Using PBEsol in VASP, we calculated the density, mean nearest-neighbour distance and formation energy of 10 crystals that contain palladium, and the results are listed below. For mean atomic mass, the formula is all that is needed, so this column is not a calculated property.

| crystal | density (g/cm³) | mean nearest-neighbour distance (Å) | formation energy (eV/atom) | mean atomic mass (u) |
|---|---|---|---|---|
| Pd2Pt (P-3m1) | 15.4 | 2.736 | -0.02 | 136 |
| PdRuGe (P6_3/mmc) | 11.0 | 2.536 | -0.11 | 93 |
| Co2PdB (Pnma) | 9.7 | 2.074 | -0.16 | 59 |
| Pd4TeSe7 (P3m1) | 7.7 | 2.529 | -0.34 | 92 |
| AgPd2Sn (Pmm2) | 11.2 | 2.799 | -0.35 | 110 |
| Mg7Pd3 (Im-3m) | 4.1 | 2.706 | -0.40 | 49 |
| Ni3PdRu4Si4 (Pm) | 9.0 | 2.366 | -0.50 | 67 |
| Ni3PdSi3Ge (Pm) | 7.1 | 2.318 | -0.53 | 55 |
| Pd4SiGe (C2/m) | 9.3 | 2.447 | -0.56 | 88 |
| HfPd3 (Cu3Au type) | 13.4 | 2.793 | -0.90 | 124 |

Crystals with a larger mean nearest-neighbour distance tend to have a higher mean atomic mass as well, though there are exceptions. Exceptions exist. For Mg7Pd3, the mean nearest-neighbour distance is 2.706 Å and the mean atomic mass 49 u, for Ni3PdRu4Si4 they are 2.366 Å and 67 u, so the mean nearest-neighbour distance of Mg7Pd3 is larger while its mean atomic mass is lower. The largest mean nearest-neighbour distance in the table belongs to AgPd2Sn (2.799 Å). The smallest mean nearest-neighbour distance belongs to Co2PdB (2.074 Å).